## Computed values of lattice parameter a and density for crystals of space group Fm-3m that contain iodine

The table below lists the lattice parameter a and density of 14 crystals of space group Fm-3m that contain iodine, as I calculated them with PBE in VASP. The mean atomic mass is listed for reference and follows from the formula alone.

\begin{tabular}{lrrr}
\hline
crystal & mean atomic mass (u) & a (Å) & density (g/cm³) \\
\hline
LiPb2IO6 & 64.42 & 8.0806 & 8.1 \\
NaPb2IO6 & 66.03 & 8.2746 & 7.7 \\
RbPb2IO6 & 72.28 & 8.7877 & 7.1 \\
KPb2IO6 & 67.64 & 8.6051 & 7.1 \\
NaPb2Se6I & 103.81 & 10.6006 & 5.8 \\
Cs2AlCuI6 & 111.77 & 11.5234 & 4.9 \\
Cs2TlBiI6 & 144.06 & 12.8578 & 4.5 \\
Cs2SnI6 & 127.33 & 12.0471 & 4.4 \\
Rb2SnI6 & 116.78 & 11.8791 & 4.2 \\
Rb2TeI6 & 117.77 & 11.9223 & 4.2 \\
Li2LuInI6 & 106.51 & 12.5040 & 3.6 \\
Li2AlInI6 & 91.71 & 11.9665 & 3.6 \\
K3LuI6 & 105.37 & 12.6281 & 3.5 \\
K3ErI6 & 104.60 & 12.7221 & 3.4 \\
\hline
\end{tabular}

Where the density is higher, the lattice parameter a tends to be smaller. The tendency does not hold for Cs2TlBiI6 and Li2AlInI6. The density of Cs2TlBiI6 is higher (4.5 g/cm³ against 3.6 g/cm³), but its lattice parameter a (12.8578 Å) is larger than that of Li2AlInI6 (11.9665 Å).